### Crystals of four elements: densities of states near the Fermi level

Calculations with PBEsol in Quantum ESPRESSO supply the densities of states near the Fermi level of 18 crystals of four elements, which the following table sets side by side. The structures come from an earlier relaxation with PBE. The mean atomic mass does not come from the calculations. It follows directly from the chemical formula.

| crystal | DOS within 0.2 eV of the Fermi level (states/eV per atom) | mean atomic mass (u) |
|---|---|---|
| AlInAs2N4 (P-4m2) | 0.30 | 43.46 |
| Sr2ZrRuO6 (I4/m) | 0.27 | 46.35 |
| Li2IrOsO6 (R-3) | 0.43 | 49.23 |
| ZrTi2MoSi4 (Pm) | 0.57 | 49.41 |
| Ba2FeMoO6 (Fm-3m) | 0.20 | 52.24 |
| HfTi2CN2 (P3m1) | 0.36 | 52.37 |
| HfTi2NbN4 (P2/m) | 0.43 | 52.89 |
| Nb3Ru2C2N3 (Amm2) | 0.43 | 54.69 |
| Mn2FeSnC (P4/mmm) | 0.90 | 59.29 |
| Ni2PtRuSi4 (Pm) | 0.30 | 65.73 |
| GaMo4P2C (P-3m1) | 0.67 | 65.94 |
| Zr2HfCN2 (I4mm) | 0.25 | 66.83 |
| TiTa2Si4Ge2 (C2) | 0.26 | 74.15 |
| Zn3Cd3Te2C2 (Cmm2) | 0.24 | 81.26 |
| Li2ScTaRh4 (R-3m) | 0.46 | 81.43 |
| ZrHf3CN3 (R3m) | 0.29 | 85.09 |
| Hf2V2WMo (C2/m) | 1.16 | 123.11 |
| Hg5Te2SeS2 (I4mm) | 0.50 | 140.12 |

The mean atomic mass and the density of states near the Fermi level show no clear relation in this table.